Below you'll find density, volume per atom and formation energy for 10 crystals of space group Cm that contain antimony. These are calculated values (PBE, run in SIESTA).

| crystal | density (g/cm³) | volume per atom (Å³) | formation energy (eV/atom) |
|---|---|---|---|
| Y2Sc3InSb6 | 5.7 | 28.0 | -0.794 |
| Al4SbP3 | 2.9 | 23.1 | -0.485 |
| Ga4SbP3 | 4.4 | 23.3 | -0.312 |
| In3SbTe5Se | 6.2 | 31.8 | -0.272 |
| Al2In3Sb2P3 | 4.4 | 27.9 | -0.248 |
| In4SbAsP2 | 5.0 | 30.0 | -0.185 |
| Al2GaIn3Sb3As3 | 4.9 | 30.1 | -0.174 |
| AlGa5Sb6 | 5.0 | 30.5 | -0.171 |
| In4SbP3 | 4.8 | 29.1 | -0.171 |
| AlGaInSb3 | 4.9 | 32.4 | -0.154 |

There is a general tendency for the formation energy to be higher where the volume per atom is larger, with some exceptions. One exception is In3SbTe5Se compared with In4SbP3: the volume per atom of In3SbTe5Se is larger (31.8 Å³ against 29.1 Å³), but its formation energy is lower, at -0.272 eV/atom against -0.171 eV/atom. AlGaInSb3 has the highest formation energy in the table (-0.154 eV/atom), and Y2Sc3InSb6 has the lowest formation energy (-0.794 eV/atom).